This table holds the substitution energy and gap between filled and empty levels of 6 hafnium-doped crystals. The numbers come from PBEsol calculations run in CP2K.

| crystal | crystal structure | defect | substitution energy (eV) | gap between filled and empty levels (eV) |
|---|---|---|---|---|
| ZrSiO4 | I4_1/a | Hf-doped, cell of 24 atoms | −0.57 | 4.232 |
| La2Zr2O7 | Fd-3m | Hf-doped, cell of 44 atoms | −0.72 | 3.927 |
| TiO2 | I4_1/amd | Hf-doped, −1% biaxial strain in the (001) plane, cell of 30 atoms | −1.41 | 2.307 |
| ZrTi2Pb3O9 | Pm | Hf-doped, cell of 30 atoms | −1.49 | 2.189 |
| SrTiO3 | I4/mcm | Hf-doped, cell of 40 atoms | −1.10 | 2.105 |
| La2SeO2 | P-3m1 | Hf-doped, cell of 30 atoms | 1.59 | 0.000 |

Hf-doped ZrTi2Pb3O9 has the lowest substitution energy of all entries. Hf-doped La2SeO2 has the highest substitution energy. In this table, substitution energy and gap between filled and empty levels show no clear relation. Take the 3 crystals that contain titanium. On average, their substitution energy is −1.33 eV. The other crystals average 0.10 eV. Defect energies here refer to the pure elements as the source and sink of atoms. The defects are neutral.